Calculated maximum zone-centre phonon frequency without LO shift and basal-plane phonon-limited resistivity at 300 K are tabulated for 8 crystals that contain ruthenium. Calculations were done with r2SCAN in the unnamed code.

| crystal | structure | max. phonon at Γ, no LO shift (cm⁻¹) | basal-plane phonon-limited resistivity at 300 K (μΩ cm) |
|---|---|---|---|
| RuMoGe | P-6m2 | 288 | 13.9 |
| CuRu3 | P-6m2 | 280 | 9.1 |
| BaRu2As2 | I4/mmm | 278 | 25.4 |
| TaRuGe | P-6m2 | 274 | 33.3 |
| NbRuGe | P-6m2 | 268 | 35.1 |
| Nb2Ru | I4/mmm | 258 | 27.6 |
| HfRu2Ge | P4/mmm | 237 | 22.8 |
| Ta2Ru | I4/mmm | 204 | 39.7 |

Ta2Ru has the highest basal-plane phonon-limited resistivity at 300 K in the table, at 39.7 μΩ cm. CuRu3 has the lowest, at 9.1 μΩ cm. A higher basal-plane phonon-limited resistivity at 300 K mostly goes with a lower maximum zone-centre phonon frequency without LO shift here. The trend is not followed by TaRuGe and HfRu2Ge. The basal-plane phonon-limited resistivity at 300 K of TaRuGe is higher (33.3 μΩ cm, against 22.8 μΩ cm for HfRu2Ge), while the maximum zone-centre phonon frequency without LO shift of TaRuGe, at 274 cm⁻¹, is higher than the 237 cm⁻¹ of HfRu2Ge.